Ionisation energy, band gap and electron affinity for sheets that contain tellurium

Below are ionisation energy, band gap and electron affinity of 14 sheets that contain tellurium. All values were calculated with r2SCAN+rVV10 in VASP 6.6.1. The crystal structures were relaxed beforehand with PBE+D3(BJ).

```
crystal,form,ionisation energy (eV),band gap (eV),electron affinity (eV)
Hf2TeSe3,single layer,5.3,0.240,5.072
Sb4Te3S3,2 layers,5.0,0.424,4.589
CrGeTe3,2 layers,5.1,0.520,4.595
Bi4Te4SeS,2 layers,5.3,0.732,4.554
MnBi2Te4,"parallel, Te over Te",4.9,0.843,4.020
BiSb3Te5Se,single layer,5.1,0.869,4.248
Bi2TeSe2,3 layers,5.7,0.890,4.785
Bi2Sb2Te5Se,single layer,5.3,0.950,4.367
Sb2TeSe2,single layer,5.6,1.081,4.522
MoTe2,"turned 180°, Te over Te",5.0,1.147,3.872
In2TeSe,2 layers,5.4,1.165,4.274
InTe,"turned 180°, Te over In",5.3,1.233,4.062
Bi2Te2S,single layer,5.6,1.246,4.389
GaTe,single layer,5.6,1.811,3.770
```

The largest band gap belongs to GaTe (1.811 eV), the smallest to Hf2TeSe3 (0.240 eV). Crystals with a larger band gap mostly have a smaller electron affinity. An exception: Bi2Te2S has a larger band gap than MnBi2Te4 (1.246 eV against 0.843 eV), while its electron affinity is larger (4.389 eV against 4.020 eV).